**Table of crystals that contain thallium with volume per atom and density**

We calculate volume per atom and density for 19 crystals that contain thallium with PBE, running VASP 6.6.1, and list the results below. The column of mean atomic mass comes from the chemical formula alone.

| crystal | structure | volume per atom (Å³) | density (g/cm³) | mean atomic mass (u) |
|---|---|---|---|---|
| Al3TlP4 | Cm | 22.5 | 3.78 | 51.2 |
| Be3Tl | P6_3/mmc | 14.0 | 6.84 | 57.9 |
| TlH2 | I4/mmm | 17.3 | 6.61 | 68.8 |
| Sr2TlO3 | P6_3/mmc | 17.4 | 6.80 | 71.3 |
| Tl2Sn2H5 | P6/mmm | 16.9 | 7.11 | 72.4 |
| Tl2CuO4 | I4/mmm | 13.1 | 9.70 | 76.6 |
| TlPdCl3 | cubic perovskite | 30.7 | 4.51 | 83.4 |
| Ga2TlBSb4 | Cm | 28.7 | 6.09 | 105.2 |
| TlBTe2 | P-6m2 | 31.1 | 6.29 | 117.6 |
| BaTl2B | P6_3/mmc | 28.5 | 8.11 | 139.2 |
| TlRu | WC type | 18.5 | 13.69 | 152.7 |
| ZnTl2 | P4/nmm | 27.6 | 9.52 | 158.0 |
| Tl3Cl | Cu3Au type | 31.5 | 8.55 | 162.1 |
| Tl2Br | P6/mmm | 33.5 | 8.08 | 162.9 |
| BaTl | zinc blende | 62.4 | 4.55 | 170.9 |
| ZnTl4 | I4/mmm | 33.0 | 8.88 | 176.6 |
| Tl3Pd | Cu3Au type | 25.2 | 11.83 | 179.9 |
| CsTl3 | Cu3Au type | 39.5 | 7.83 | 186.5 |
| LaTaTl3 | P4/mmm | 31.3 | 9.90 | 186.6 |

Among these crystals, BaTl shows the largest volume per atom (62.4 Å³), while Tl2CuO4 shows the smallest (13.1 Å³). The mean atomic mass and the volume per atom tend to rise together here: a higher mean atomic mass usually comes with a larger volume per atom. Compare Tl2CuO4 with Al3TlP4: the mean atomic mass of Tl2CuO4 is higher (76.6 u against 51.2 u), and still its volume per atom is smaller, at 13.1 Å³ against 22.5 Å³.